### Sulfur-doped crystals that contain nitrogen: substitution energy, distance to the site's neighbours and change in volume per atom

The table covers 16 sulfur-doped crystals that contain nitrogen. Each row gives substitution energy, distance to the site's neighbours and change in volume per atom as calculated with PBE, using Quantum ESPRESSO 7.5.

```json
[
  {"crystal": "Ga2PN", "crystal structure": "P-4m2", "defect": "S-doped, cell of 32 atoms", "substitution energy (eV)": -1.173, "mean distance to neighbours (Å)": 2.47, "change in volume (%)": 3.8},
  {"crystal": "Ca2NCl", "crystal structure": "P-3m1", "defect": "S-doped, cell of 36 atoms", "substitution energy (eV)": -0.619, "mean distance to neighbours (Å)": 2.69, "change in volume (%)": 2.8},
  {"crystal": "Ga5InN6", "crystal structure": "R3", "defect": "S-doped, cell of 24 atoms", "substitution energy (eV)": 0.939, "mean distance to neighbours (Å)": 2.39, "change in volume (%)": 6.6},
  {"crystal": "Zr4C3N", "crystal structure": "R-3m", "defect": "S-doped, cell of 32 atoms", "substitution energy (eV)": 1.363, "mean distance to neighbours (Å)": 2.51, "change in volume (%)": 2.8},
  {"crystal": "Sc2InN3", "crystal structure": "P-3m1", "defect": "S-doped, cell of 24 atoms", "substitution energy (eV)": 1.386, "mean distance to neighbours (Å)": 2.48, "change in volume (%)": 4.5},
  {"crystal": "TaW2N3", "crystal structure": "P-6m2", "defect": "S-doped, cell of 24 atoms", "substitution energy (eV)": 1.592, "mean distance to neighbours (Å)": 2.36, "change in volume (%)": 3.7},
  {"crystal": "MoN", "crystal structure": "P6_3mc", "defect": "S-doped, cell of 32 atoms", "substitution energy (eV)": 1.639, "mean distance to neighbours (Å)": 2.37, "change in volume (%)": 2.8},
  {"crystal": "Ti4C3N", "crystal structure": "R-3m", "defect": "S-doped, cell of 32 atoms", "substitution energy (eV)": 2.064, "mean distance to neighbours (Å)": 2.34, "change in volume (%)": 3.4},
  {"crystal": "WMoN2", "crystal structure": "P3m1", "defect": "S-doped, cell of 32 atoms", "substitution energy (eV)": 2.181, "mean distance to neighbours (Å)": 2.32, "change in volume (%)": 2.8},
  {"crystal": "Ta2NbN3", "crystal structure": "P-6m2", "defect": "S-doped, cell of 24 atoms", "substitution energy (eV)": 2.391, "mean distance to neighbours (Å)": 2.35, "change in volume (%)": 3.6},
  {"crystal": "Ti3CN2", "crystal structure": "P-3m1", "defect": "S-doped, cell of 24 atoms", "substitution energy (eV)": 2.438, "mean distance to neighbours (Å)": 2.35, "change in volume (%)": 4.7},
  {"crystal": "Ge3N4", "crystal structure": "P6_3/m", "defect": "S-doped, cell of 28 atoms", "substitution energy (eV)": 2.559, "mean distance to neighbours (Å)": 2.27, "change in volume (%)": 6.0},
  {"crystal": "NbN", "crystal structure": "NiAs type", "defect": "S-doped, cell of 36 atoms", "substitution energy (eV)": 3.083, "mean distance to neighbours (Å)": 2.36, "change in volume (%)": 2.7},
  {"crystal": "ScAl2N3", "crystal structure": "P-3m1", "defect": "S-doped, cell of 36 atoms", "substitution energy (eV)": 3.324, "mean distance to neighbours (Å)": 2.36, "change in volume (%)": 4.2},
  {"crystal": "Si3Ge3N8", "crystal structure": "P-6", "defect": "S-doped, cell of 28 atoms", "substitution energy (eV)": 4.337, "mean distance to neighbours (Å)": 2.15, "change in volume (%)": 6.4},
  {"crystal": "Si3N4", "crystal structure": "P6_3/m", "defect": "S-doped, cell of 42 atoms", "substitution energy (eV)": 5.574, "mean distance to neighbours (Å)": 2.16, "change in volume (%)": 3.0}
]
```

The change in volume per atom tells you little about the distance to the site's neighbours here. The two show no clear link in this table.

These are neutral defects, and the energies count atoms as exchanged with the pure elements.